Table of films with (110) faces that contain phosphorus with ionisation energy, electron affinity and minimum direct gap

What follows is a table of 7 films with (110) faces that contain phosphorus. The ionisation energy, electron affinity and minimum direct gap in it were calculated at the r2SCAN level with GPAW. Before these calculations, the structures had been relaxed with a different method, PBEsol.

| crystal | crystal structure | film | ionisation energy (eV) | electron affinity (eV) | minimum direct gap (eV) |
|---|---|---|---|---|---|
| SrCaPBr(110) | P4/mmm | 6.1 Å | 3.6 | 2.35 | 1.299 |
| GaP(110) | – | 10 Å, P at the surface | 5.6 | 4.37 | 1.934 |
| AlP(110) | zinc blende | 11.6 Å | 6.0 | 4.45 | 1.966 |
| InP(110) | zinc blende | 10.4 Å | 5.4 | 4.09 | 1.513 |
| YInP2(110) | – | 8 Å, Y at the surface | 4.6 | 3.77 | 0.977 |
| Ga5Sb2P3(110) | – | 10 Å, Sb at the surface | 4.3 | 4.10 | 0.775 |
| BP(110) | zinc blende | 14.4 Å | 5.7 | 5.09 | 1.645 |

As a rough rule, crystals with a higher ionisation energy here also tend to have a larger minimum direct gap, though not in every case. Compare YInP2(110) with SrCaPBr(110). Although YInP2(110) has the higher ionisation energy, 4.6 eV against 3.6 eV, its minimum direct gap of 0.977 eV is smaller than that of SrCaPBr(110), 1.299 eV.